The table lists the density, effective hole mass, band gap and volume per atom of 17 crystals that contain yttrium. All values were calculated with r2SCAN in the unnamed code.

| crystal | structure | density (g/cm³) | hole mass (mₑ) | band gap (eV) | volume per atom (Å³) |
|---|---|---|---|---|---|
| YInTeSe | Ima2 | 5.631 | 0.2 | 0.3 | 30.249 |
| Y2Sc5GaN8 | P4/mmm | 5.026 | 0.4 | 0.6 | 12.067 |
| YSc4GaN6 | Cmmm | 4.985 | 0.4 | 0.6 | 11.728 |
| Y2Sc3N5 | Immm | 5.000 | 0.4 | 0.4 | 12.710 |
| YSc2N3 | Immm | 4.887 | 0.4 | 0.4 | 12.506 |
| YSc2AlN4 | I4/mmm | 4.681 | 0.4 | 0.8 | 11.611 |
| YSc8Ga2InN12 | C2/m | 5.234 | 0.4 | 0.8 | 11.512 |
| Y2Sc3AlN6 | C2/m | 4.883 | 0.4 | 0.6 | 12.007 |
| YBiTeO2 | I4mm | 7.712 | 0.4 | 1.2 | 19.702 |
| Y3Sc2GaN6 | C2/m | 5.511 | 0.4 | 0.9 | 12.815 |
| YSc2Al2N5 | R-3m | 4.675 | 0.5 | 0.8 | 10.756 |
| YScIn2N4 | R-3m | 6.810 | 0.6 | 2.4 | 12.787 |
| YSc2Ga2N5 | R-3m | 5.760 | 0.7 | 1.4 | 11.194 |
| YCuSeO | P4/nmm | 6.274 | 0.7 | 1.8 | 16.372 |
| Y3AlN4 | Pm | 4.633 | 0.8 | 2.2 | 15.669 |
| YV2AlO8 | I-4 | 4.538 | 1.7 | 2.4 | 10.544 |
| YSc4BN6 | P3m1 | 3.648 | 2.8 | 1.1 | 13.793 |

The effective hole mass and the band gap mostly rise together. A crystal with a larger effective hole mass usually has a larger band gap. YSc4BN6 has a larger effective hole mass than YScIn2N4 (2.8 mₑ against 0.6 mₑ). Yet its band gap is smaller: 1.1 eV against 2.4 eV. Split the table in two. The 3 crystals that contain oxygen have a mean band gap of 1.8 eV. The rest have 1.0 eV. Whether all of these crystals can be made is not shown by calculations of this kind. Some exist only on paper.